The table below lists the elastic constant C11, elastic constant C44 and density of 9 crystals that contain phosphorus, which I calculated with GFN1-xTB in tblite.

```
crystal      structure  C11 (GPa)  C44 (GPa)  density (g/cm³)
In2AsP           F-43m       76.1       25.6              5.1
Al3Ga2AsP4         R3m      124.1       32.0              3.2
AlGa5As4P2          R3      107.0       25.7              4.4
Al3In2P5           R3m      113.3       26.5              3.3
GaInP2            P3m1      115.4       26.4              4.2
Al3In2AsP4         R3m      108.3       21.7              3.6
Ga2In5As3P4        R3m       92.1       15.8              4.9
In6AsP5          P-4m2      101.0       29.2              4.7
In4SbP3          I-42m       80.5       23.0              5.0
```

I find the highest density for In2AsP, at 5.1 g/cm³, and the lowest for Al3Ga2AsP4, at 3.2 g/cm³. Where the density is higher, the elastic constant C11 is mostly lower. Compare GaInP2 and Al3In2P5. The density is 4.2 g/cm³ for GaInP2 and 3.3 g/cm³ for Al3In2P5, the elastic constant C11 115.4 GPa and 113.3 GPa. Here the crystal with the higher density has the higher elastic constant C11, contrary to the trend. The 4 crystals that contain aluminium have a mean density of 3.6 g/cm³, the others one of 4.8 g/cm³.

These calculations do not tell me whether all of these crystals can be made, and some of them exist only on paper.